The band gaps of 8 crystals that contain aluminium in this table come from PBE+rVV10L calculations in VASP. Structures had been relaxed with r2SCAN before these calculations. The atomic mass column is taken from the chemical formula alone.

```
crystal             band gap (eV)  mean atomic mass (u)
Zn3AlInO6 (R3m)               1.3                    39
TiAl6Ru3 (Amm2)               0.0                    51
LaNbAlPbO6 (F-43m)            0.0                    56
Zr5Al2C3 (R-3m)               0.0                    55
InAlN2 (P-6m2)                0.7                    42
ZrAl2PbO6 (I-42m)             1.9                    45
Mg3AlGaO6 (R3m)               3.1                    24
Sc3AlIn3N7 (Cm)               1.3                    43
```

4 crystals here contain oxygen. Their band gap averages 1.6 eV, against 0.5 eV for the others. The mean atomic mass and the band gap tend to move in opposite directions: a higher mean atomic mass mostly comes with a smaller band gap. An exception: ZrAl2PbO6 has a higher mean atomic mass than InAlN2 (45 u against 42 u), while its band gap is larger (1.9 eV against 0.7 eV).